## Table of density of states near the Fermi level and maximum shift of a host atom for point defects in crystals that contain silicon

Listed below are 8 point defects in crystals that contain silicon with their density of states near the Fermi level and maximum shift of a host atom. All values were calculated with PBEsol in the unnamed plane-wave code.

```
crystal      crystal structure                                                             defect  DOS within 0.4 eV of the Fermi level (states/eV per atom)  max. shift of a host atom (Å)
Si4Ge3SnC2                  Cm                         Si vacancy (site 3 of 4), cell of 29 atoms                                                      0.208                           0.50
W2MoSi4Ge2                  Cm                 Si-on-W antisite (next to 10 Si), cell of 27 atoms                                                      0.311                           0.10
ZrTiSi4                   Amm2                         Si vacancy (site 3 of 4), cell of 53 atoms                                                      0.271                           0.11
Ti2CoNi2Si4               P3m1                                Ni-on-Co antisite, cell of 36 atoms                                                      0.295                           0.04
Zr2HfTiSi4                  Pm                                       Hf vacancy, cell of 31 atoms                                                      0.417                           0.09
Ni5Pt2IrSi8                 Pm                  Pt-on-Ni antisite (site 2 of 5), cell of 32 atoms                                                      0.260                           0.17
CoNiPt2Si4                  Pm  Co-on-Pt antisite (next to 2 Co, 2 Pt and 6 Si), cell of 32 atoms                                                      0.277                           0.15
SiGe6Sn                    R3m                                       Si vacancy, cell of 31 atoms                                                      0.177                           0.31
```

The maximum shift of a host atom ranges from 0.04 Å for the Ni-on-Co antisite in Ti2CoNi2Si4 to 0.50 Å for the Si vacancy in Si4Ge3SnC2. A tendency can be seen for the density of states near the Fermi level to be lower where the maximum shift of a host atom is larger. Against this tendency, the Si vacancy in Si4Ge3SnC2 has a larger maximum shift of a host atom than the Si vacancy in SiGe6Sn (0.50 Å against 0.31 Å) and still a higher density of states near the Fermi level (0.208 states/eV per atom against 0.177 states/eV per atom). The mean maximum shift of a host atom is 0.30 Å among the 3 crystals that contain germanium and 0.11 Å among the others.